We consider 10 crystals of space group Pm-3m. Their density, mean nearest-neighbour distance and bulk modulus, given in the table, are results of SevenNet-0 calculations carried out in SevenNet.

```
crystal	density (g/cm³)	mean nearest-neighbour distance (Å)	bulk modulus (GPa)
Ta4N	15.24	2.3365	195.78
Hf3VC4	11.18	2.2756	260.81
In8Ag3Au	7.87	2.9069	43.10
Pb4Se3S	7.77	3.0838	44.02
Sn	6.68	3.0906	38.21
Zr3VC4	6.26	2.3113	246.12
Sn4AsP3	5.96	2.8183	64.91
Ti3VC4	5.09	2.1467	315.51
Sr4Te3Se	4.64	3.3130	34.03
Al4As3P	4.18	2.6234	83.52
```

- A general tendency may be observed here: the higher the bulk modulus, the smaller, as a rule, the mean nearest-neighbour distance.
- The tendency does not hold in every case. Compare Pb4Se3S and In8Ag3Au: the former has the higher bulk modulus (44.02 GPa against 43.10 GPa), but its mean nearest-neighbour distance is larger (3.0838 Å against 2.9069 Å).
- Of the crystals in the table, Ti3VC4 has the highest bulk modulus, at 315.51 GPa, and Sr4Te3Se the lowest, at 34.03 GPa.